Calculations with PBEsol+U in VASP provided the volume per atom, shear modulus and band gap of the 11 crystals of three elements in the table.

\begin{tabular}{lrrr}
\hline
crystal & volume per atom (Å³) & shear modulus (GPa) & band gap (eV) \\
\hline
Cd2SeO (P-4m2) & 21.1 & 14 & 0.00 \\
HgZnTe2 (P-4m2) & 30.9 & 18 & 0.18 \\
FeSbI (Pmn2\_1) & 21.5 & 56 & 0.27 \\
CrPbO3 (cubic perovskite) & 11.4 & 57 & 0.00 \\
FeAsI (Pmn2\_1) & 19.0 & 65 & 0.62 \\
ScNiSb (half-Heusler) & 17.9 & 70 & 0.00 \\
FePI (Pmn2\_1) & 17.5 & 73 & 0.69 \\
ScNiP (half-Heusler) & 14.4 & 76 & 0.30 \\
TiSiO4 (I-4m2) & 10.3 & 92 & 2.57 \\
GeSnO4 (Cmmm) & 10.9 & 105 & 0.83 \\
SiGeO4 (Cmmm) & 8.7 & 166 & 2.84 \\
\hline
\end{tabular}

In general, the shear modulus is lower where the volume per atom is larger. Compared with CrPbO3, ScNiSb has a larger volume per atom (17.9 Å³ against 11.4 Å³) and nevertheless a higher shear modulus (70 GPa against 57 GPa). The shear modulus ranges from 14 GPa for Cd2SeO to 166 GPa for SiGeO4. In the series FePI 73 GPa, FeAsI 65 GPa, FeSbI 56 GPa, one element is replaced by the next member down its group, and the shear modulus decreases at each step.